# Distance to the site's neighbours, substitution energy, maximum gap near the Fermi level and change in volume per atom of point defects in crystals that contain silver

The distance to the site's neighbours, substitution energy, maximum gap near the Fermi level and change in volume per atom of 10 point defects in crystals that contain silver were calculated with PBEsol, using the unnamed code, and are collected in the table.

```
crystal      crystal structure                      defect  mean distance to neighbours (Å)  substitution energy (eV)  max. gap near the Fermi level (eV)  change in volume (%)
Cu2AgPS4                Pmn2_1  Sb-doped, cell of 32 atoms                             2.53                     1.973                               0.489                  2.67
ZnCuAgSnSe4                I-4  Ge-doped, cell of 32 atoms                             2.44                     0.347                               0.217                 −1.37
Zn2GaAgSe4               I-42m   P-doped, cell of 32 atoms                             2.33                     1.445                               0.665                 −0.92
Mg2InAgTe4               I-42m  Ga-doped, cell of 32 atoms                             2.65                     0.057                               1.107                 −1.23
InAgO2                    R-3m  Pb-doped, cell of 28 atoms                             2.27                     1.970                               0.624                  2.47
Ag2BiO3                     Pc  Pd-doped, cell of 24 atoms                             1.99                    −0.757                               0.744                 −0.14
SrAgBiSe3               P2_1/m  Sb-doped, cell of 24 atoms                             2.89                     0.388                               0.802                 −0.75
Ga2Ag2TeS3                  C2   P-doped, cell of 32 atoms                             2.36                     1.395                               0.543                 −0.06
Ag2SeO4                   Fddd  Li-doped, cell of 28 atoms                             2.42                    −3.397                               0.412                 −1.97
In2Ag3BiO6                C2/m  Ti-doped, cell of 36 atoms                             2.00                    −3.105                               1.786                 −1.40
```

In this set, substitution energy and maximum gap near the Fermi level do not appear to be related in any clear way.

The energies given are for neutral defects, where atoms are exchanged with the pure elements.